Calculations with SevenNet-0, performed in SevenNet, provide the surface energy and mean nearest-neighbour distance of the 17 films with (001) faces gathered in the following table.

| crystal | crystal structure | film | surface energy (J/m²) | mean nearest-neighbour distance (Å) |
|---|---|---|---|---|
| LiCoAs(001) | P4/nmm | 6.1 Å | 0.34 | 2.4792 |
| ScAlO3(001) | C2/m | 6.4 Å | 0.85 | 1.9351 |
| TiO2(001) | I4_1/amd | 7.3 Å | 1.02 | 1.9496 |
| Ga4Ni3(001) | C2/m | 13.7 Å | 1.08 | 2.3994 |
| ScN(001) | rock salt | 11.2 Å | 1.13 | 2.2145 |
| WSi2(001) | I4/mmm | 7.8 Å | 1.24 | 2.5740 |
| HfO2(001) | I4_1/amd | 10.5 Å | 1.26 | 2.0709 |
| ZrN(001) | rock salt | 6.9 Å | 1.34 | 2.2604 |
| MgSiO3(001) | C2/m | 11.0 Å | 1.44 | 1.7046 |
| Ta2NbSi6(001) | C222 | 6.6 Å | 1.65 | 2.5865 |
| Hf3SnO8(001) | Immm | 3.4 Å | 1.76 | 2.0506 |
| TiCu(001) | P4/nmm | 11.8 Å | 2.15 | 2.5715 |
| RhRu(001) | C2/m | 12.3 Å | 2.20 | 2.6052 |
| RhRu2(001) | C2/m | 6.1 Å | 2.33 | 2.5324 |
| CoIr2(001) | C2/c | 6.5 Å | 2.48 | 2.6086 |
| ThB12(001) | Fm-3m | 3.8 Å | 2.60 | 1.7398 |
| W2C(001) | Pbcn | 7.8 Å | 3.97 | 2.0654 |

The highest surface energy in the table belongs to W2C(001) (3.97 J/m²), and the lowest to LiCoAs(001) (0.34 J/m²). For these crystals, the surface energy and the mean nearest-neighbour distance appear to vary independently of one another.